## Young's modulus, density and Poisson's ratio for crystals that contain aluminium

Calculated values of Young's modulus, density and Poisson's ratio for 6 crystals that contain aluminium follow. Method: HSEsol. Program: unnamed code.

| crystal | Young's modulus (GPa) | density (g/cm³) | Poisson's ratio |
|---|---|---|---|
| HfZn3Al2Ga (C2/m) | 143.0 | 6.7 | 0.234 |
| LiAl2AgTe4 (I-4) | 43.4 | 4.8 | 0.320 |
| Ta6AlNi (Pm-3) | 223.3 | 14.8 | 0.322 |
| LiAl2AgS4 (I-4) | 63.0 | 3.1 | 0.327 |
| HfZn3AlGa2 (C2/m) | 140.8 | 7.3 | 0.239 |
| LiAl2AgSe4 (I-4) | 52.3 | 4.3 | 0.328 |

A higher Young's modulus mostly goes with a higher density in this table. LiAl2AgS4 runs against this: its Young's modulus is higher than that of LiAl2AgTe4 (63.0 GPa against 43.4 GPa), yet its density is lower (3.1 g/cm³ against 4.8 g/cm³). For Ta6AlNi the density is 14.8 g/cm³, the highest density listed. For LiAl2AgS4 it is 3.1 g/cm³, the lowest density listed. Down the group, in the series LiAl2AgS4 3.1 g/cm³, LiAl2AgSe4 4.3 g/cm³, LiAl2AgTe4 4.8 g/cm³, the density increases step by step.